Below are PBE values of mean nearest-neighbour distance and minimum direct gap for 9 films that contain phosphorus, obtained with Quantum ESPRESSO 7.5.

```
crystal          crystal structure                   film  mean nearest-neighbour distance (Å)  minimum direct gap (eV)
InP(110)                         –  8 Å, P at the surface                                 2.56                      1.2
AlGaInP3(11-20)               P3m1                  6.0 Å                                 2.39                      0.8
GaP(110)               zinc blende                  3.9 Å                                 2.31                      2.1
AlPO4(100)                     I-4                  5.1 Å                                 1.59                      5.7
AlIn4P5(11-20)                 R3m                  6.2 Å                                 2.50                      0.9
BP(10-10)                 wurtzite                  8.3 Å                                 1.91                      1.8
BaCuP(11-20)              P6_3/mmc                  8.5 Å                                 2.57                      0.5
Ca2PI(11-20)                  R-3m                  8.6 Å                                 2.88                      1.5
Al2InP3(11-20)                P3m1                  8.0 Å                                 2.38                      1.6
```

The minimum direct gap is largest for AlPO4(100), at 5.7 eV, and smallest for BaCuP(11-20), at 0.5 eV. Where the minimum direct gap is larger, the mean nearest-neighbour distance is usually smaller. Ca2PI(11-20) and AlGaInP3(11-20) run against this trend. The minimum direct gap of Ca2PI(11-20) is larger (1.5 eV against 0.8 eV), but its mean nearest-neighbour distance is larger (2.88 Å against 2.39 Å).